## Calculated values of maximum shift of a host atom and outward shift of the neighbours: point defects in crystals that contain nitrogen

The table lists the maximum shift of a host atom and outward shift of the neighbours of 17 point defects in crystals that contain nitrogen, calculated with PET-OMat-S in UPET 0.3.1.

<table>
<tr><th>crystal</th><th>crystal structure</th><th>defect</th><th>max. shift of a host atom (Å)</th><th>mean outward shift of neighbours (Å)</th></tr>
<tr><td>GaInN2</td><td>P-4m2</td><td>Ga vacancy, −0.5% biaxial strain in the (001) plane, cell of 31 atoms</td><td>0.343</td><td>0.34</td></tr>
<tr><td>Al5BP2N4</td><td>P3m1</td><td>Al-on-P antisite (3-fold site), cell of 36 atoms</td><td>0.231</td><td>0.12</td></tr>
<tr><td>AlIn5N6</td><td>P3m1</td><td>In vacancy (site 1 of 5), cell of 35 atoms</td><td>0.218</td><td>0.21</td></tr>
<tr><td>Ga2PN</td><td>P3m1</td><td>N vacancy (site 1 of 2), cell of 31 atoms</td><td>0.203</td><td>0.05</td></tr>
<tr><td>AlGaInN3</td><td>P3m1</td><td>In vacancy (site 2 of 2), cell of 35 atoms</td><td>0.189</td><td>0.08</td></tr>
<tr><td>Si3Ge3N8</td><td>Imm2</td><td>N vacancy (site 3 of 4), cell of 27 atoms</td><td>0.185</td><td>0.05</td></tr>
<tr><td>YSc3InN5</td><td>Cm</td><td>N vacancy (next to 4 Sc and 2 Y), cell of 29 atoms</td><td>0.113</td><td>0.07</td></tr>
<tr><td>Zr2CN</td><td>P4/mmm</td><td>Zr vacancy (next to 2 C and 4 N), cell of 31 atoms</td><td>0.107</td><td>0.10</td></tr>
<tr><td>Hf2Ti2CN3</td><td>R-3m</td><td>N vacancy (next to 6 Ti), cell of 31 atoms</td><td>0.105</td><td>0.11</td></tr>
<tr><td>InTlN2</td><td>P3m1</td><td>Tl-on-In antisite (site 2 of 2), cell of 32 atoms</td><td>0.088</td><td>0.07</td></tr>
<tr><td>AlGa4PN4</td><td>R3m</td><td>N vacancy (site 2 of 4), cell of 29 atoms</td><td>0.071</td><td>−0.05</td></tr>
<tr><td>Ti6CN5</td><td>C2/m</td><td>N vacancy (site 3 of 3), cell of 23 atoms</td><td>0.070</td><td>0.06</td></tr>
<tr><td>GaAl3N4</td><td>P3m1</td><td>Ga-on-Al antisite (site 1 of 3), +3% biaxial strain in the (0001) plane, cell of 32 atoms</td><td>0.059</td><td>0.05</td></tr>
<tr><td>Si3N4</td><td>P6_3/m</td><td>N vacancy (site 2 of 2), cell of 27 atoms</td><td>0.057</td><td>−0.05</td></tr>
<tr><td>GaN</td><td>wurtzite</td><td>N vacancy, cell of 35 atoms</td><td>0.039</td><td>−0.03</td></tr>
<tr><td>TaNbN2</td><td>P-3m1</td><td>N vacancy (next to 6 Nb), cell of 31 atoms</td><td>0.031</td><td>−0.02</td></tr>
<tr><td>Al5GaN6</td><td>P31m</td><td>N vacancy (site 2 of 3), cell of 35 atoms</td><td>0.016</td><td>−0.01</td></tr>
</table>

Crystals with a larger maximum shift of a host atom generally have a larger outward shift of the neighbours as well, though not without exception. Compare the N vacancy in Ga2PN and the N vacancy in Hf2Ti2CN3: the maximum shift of a host atom is larger for the N vacancy in Ga2PN (0.203 Å as opposed to 0.105 Å), yet the outward shift of the neighbours of the N vacancy in Ga2PN is smaller, at 0.05 Å against 0.11 Å. Averaged over the 5 crystals that contain indium, the outward shift of the neighbours is 0.15 Å, compared with 0.03 Å for the others.